Debye temperature, band gap, shear modulus and Poisson's ratio across crystals that contain aluminium

Below are calculated Debye temperature, band gap, shear modulus and Poisson's ratio for 12 crystals that contain aluminium. Method: PBEsol, program: unnamed code.

| crystal | structure | elastic Debye temperature (K) | band gap (eV) | shear modulus (GPa) | Poisson's ratio |
|---|---|---|---|---|---|
| AlGaP2Se8 | C2 | 199.93 | 0.87 | 14 | 0.24 |
| Al3GaTe2S4 | Cm | 266.69 | 1.89 | 20 | 0.21 |
| InAlSb2 | I-42d | 232.38 | 0.55 | 25 | 0.28 |
| AlInAsP | P3m1 | 322.67 | 0.79 | 34 | 0.29 |
| AlInP2 | R3m | 374.11 | 1.27 | 38 | 0.29 |
| Al5As2P3 | I-4m2 | 458.01 | 1.31 | 43 | 0.27 |
| TiAl | NiAs type | 449.86 | 0.00 | 45 | 0.32 |
| Al2Ga2InP5 | Imm2 | 420.03 | 1.32 | 45 | 0.27 |
| Al3NiCuRu | P3m1 | 399.41 | 0.00 | 51 | 0.36 |
| Ti2AlAg | P3m1 | 411.15 | 0.00 | 58 | 0.29 |
| AlCu6Rh | P-6m2 | 376.24 | 0.00 | 59 | 0.35 |
| Hf2AlSi2 | Immm | 406.26 | 0.00 | 87 | 0.25 |

There is a rough inverse trend. A higher shear modulus usually comes with a smaller band gap. This does not hold for Al2Ga2InP5 and InAlSb2, though: the shear modulus of Al2Ga2InP5 is higher (45 GPa compared with 25 GPa), yet its band gap is larger than that of InAlSb2 (1.32 eV compared with 0.55 eV). Mean band gap: 1.36 eV for the 3 crystals that contain gallium, 0.44 eV for all others.